Here we look at 9 strontium-doped crystals that contain oxygen. For each one, the substitution energy and maximum gap near the Fermi level were computed with PBE, using Quantum ESPRESSO, and the results are collected in the table.

| crystal | crystal structure | defect | substitution energy (eV) | max. gap near the Fermi level (eV) |
|---|---|---|---|---|
| LaYScAlO6 | R3 | Sr-doped, cell of 40 atoms | 3.562 | 4.59 |
| BaWO4 | I4_1/a | Sr-doped, cell of 24 atoms | 0.105 | 4.58 |
| LaYAl2O6 | R32 | Sr-doped, cell of 40 atoms | 3.364 | 4.53 |
| LaNbO4 | I4_1/a | Sr-doped, cell of 24 atoms | 3.874 | 4.19 |
| Na2AlInSi4O12 | C2 | Sr-doped, cell of 40 atoms | 0.222 | 3.84 |
| Ba3Zr2HfO9 | P4/mmm | Sr-doped, cell of 30 atoms | 0.121 | 3.41 |
| BaCaTi2O6 | Pmm2 | Sr-doped, cell of 40 atoms | -0.116 | 2.05 |
| CaSnO3 | cubic perovskite | Sr-doped, cell of 40 atoms | -0.526 | 1.35 |
| BaSnO3 | cubic perovskite | Sr-doped, cell of 40 atoms | 0.061 | 0.49 |

A crystal with a higher substitution energy will, more often than not, also have a larger maximum gap near the Fermi level. Sr-doped LaNbO4 and Sr-doped BaWO4 run against this tendency. Sr-doped LaNbO4 has the higher substitution energy of the two (3.874 eV and 0.105 eV), while its maximum gap near the Fermi level is smaller (4.19 eV and 4.58 eV). Of all the crystals listed, Sr-doped LaYScAlO6 has the largest maximum gap near the Fermi level and Sr-doped BaSnO3 the smallest maximum gap near the Fermi level, with 4.59 eV and 0.49 eV.